This table gives the formation energy, density and volume per atom of 9 crystals of space group P4/mmm that contain sulfur. The values are results of calculations with rev-vdW-DF2 in CP2K 2026.2. One column differs in kind. The mean atomic mass follows from the formula and is not a calculated result.

```
crystal	formation energy (eV/atom)	mean atomic mass (u)	density (g/cm³)	volume per atom (Å³)
Zn3SnS4	-0.577	55	4.88	18.83
Hf2H4SeS	-0.339	59	5.32	18.43
Hf2SeSF4	-2.799	68	5.40	20.91
CaYSbS	-1.672	71	4.36	26.90
Ge2TeS	-0.173	76	5.19	24.40
Cd2SeS	-0.584	84	6.29	22.15
Cd2TeS	-0.383	96	6.41	24.90
Sn2TeS	-0.358	99	5.49	30.02
Pb2TeS	-0.488	144	7.39	32.25
```

A trend is visible. Crystals with a larger volume per atom mostly show a higher mean atomic mass. Compare CaYSbS and Cd2SeS. The volume per atom of CaYSbS is larger, at 26.90 Å³ against 22.15 Å³. Yet its mean atomic mass is lower: 71 u against 84 u. Going down the group in the series Ge2TeS 24.40 Å³, Sn2TeS 30.02 Å³, Pb2TeS 32.25 Å³, the volume per atom rises steadily.